## Surface energy, maximum atomic spin moment and band gap for a set of films with (11-20) faces

The surface energy, maximum atomic spin moment and band gap in the following table are calculated values. They were obtained with PBE in VASP 6.6.1 for 6 films with (11-20) faces.

| crystal | crystal structure | film | surface energy (J/m²) | max. spin moment of an atom (μB) | band gap (eV) |
|---|---|---|---|---|---|
| GdAgS2(11-20) | R3m | 4.4 Å | 0.40 | 6.76 | 1.0 |
| EuGe2(11-20) | P6/mmm | 8.8 Å | 0.52 | 6.57 | 0.0 |
| TaFeN2(11-20) | P-6m2 | 8.8 Å | 1.34 | 2.64 | 0.0 |
| NiPd(11-20) | R-3m | 4.0 Å | 1.72 | 0.91 | 0.0 |
| CoPt(11-20) | R-3m | 4.1 Å | 2.02 | 2.07 | 0.0 |
| CoNiCu(11-20) | P3m1 | 3.8 Å | 2.04 | 1.92 | 0.0 |

As a tendency, a crystal with a larger maximum atomic spin moment has a lower surface energy. CoPt(11-20) and NiPd(11-20) go against this tendency. The maximum atomic spin moment is 2.07 μB for CoPt(11-20) and 0.91 μB for NiPd(11-20), so it is larger for CoPt(11-20), but the surface energy of CoPt(11-20) is higher: 2.02 J/m² compared with 1.72 J/m².